The effective electron mass and volume per atom of 17 crystals of space group C2/m were computed with GPAW, using PBE+D3(BJ), and are shown in the following table.

```
crystal,electron mass (mₑ),volume per atom (Å³)
VCl2,1.686,20.15
NbSeSBr2,1.534,24.19
AlCl3,1.054,22.11
Cd3Bi2S2Cl8,0.787,26.01
ZrSn2S6,0.663,22.41
GaCuCl4,0.626,21.07
Mg2ZnCl6,0.524,21.70
GaAuBr4,0.484,28.54
CaCdCl4,0.483,26.01
CdPTe3,0.334,29.75
InS,0.284,22.87
Ga3Te2S,0.263,27.53
Sb2S3,0.233,23.71
InSe,0.219,25.73
Ga3Te2Se,0.213,28.14
BiI,0.155,39.41
GaTe,0.135,29.63
```

- No crystal in the table exceeds the volume per atom of BiI, which is 39.41 Å³, and none falls below that of VCl2, which is 20.15 Å³.
- As a rule, the effective electron mass is smaller where the volume per atom is larger, though the rule is not strict.
- The tendency does not hold for NbSeSBr2 and Mg2ZnCl6. With 24.19 Å³ against 21.70 Å³, NbSeSBr2 has the larger volume per atom, but with 1.534 mₑ against 0.524 mₑ, its effective electron mass is larger.
- The mean volume per atom is 22.84 Å³ for the 6 crystals that contain chlorine and 27.45 Å³ for all others.